**Values of density, maximum zone-centre phonon frequency without LO shift and formation energy for crystals of three elements**

We calculated the density, maximum zone-centre phonon frequency without LO shift and formation energy of 13 crystals of three elements with PET-MAD-S 1.6, using UPET, and collected the results in this table.

| crystal | structure | density (g/cm³) | max. phonon at Γ, no LO shift (cm⁻¹) | formation energy (eV/atom) |
|---|---|---|---|---|
| Nb2Se8I | I422 | 5.10 | 293.71 | -0.663 |
| Pd2BrN | P4_2 | 6.30 | 799.40 | 0.354 |
| ZrTiN2 | P-6m2 | 6.43 | 676.11 | -1.878 |
| ZrSi3C4 | P3m1 | 3.93 | 924.78 | -0.194 |
| Zn4SbAs | P4mm | 6.73 | 166.22 | 0.113 |
| LaAsSe3 | P2_1/m | 5.79 | 259.87 | -1.226 |
| Sc3In5N8 | Cmm2 | 5.60 | 619.53 | -0.767 |
| Zn2AgAu | Heusler | 11.62 | 144.71 | -0.165 |
| Lu2Cl3F3 | P-6m2 | 6.58 | 411.58 | -3.005 |
| LaAlSe3 | R-3c | 5.61 | 317.93 | -1.574 |
| Na6CS | P-6m2 | 1.80 | 332.53 | 0.040 |
| TiVC2 | Pmmm | 5.00 | 630.44 | -0.033 |
| Hf3MoC4 | R-3m | 11.94 | 681.41 | -0.841 |

The maximum zone-centre phonon frequency without LO shift doesn't follow the density in any obvious pattern across this table. The density hardly tells Nb2Se8I and TiVC2 apart (5.10 g/cm³ against 5.00 g/cm³). The maximum zone-centre phonon frequency without LO shift does, with 293.71 cm⁻¹ against 630.44 cm⁻¹.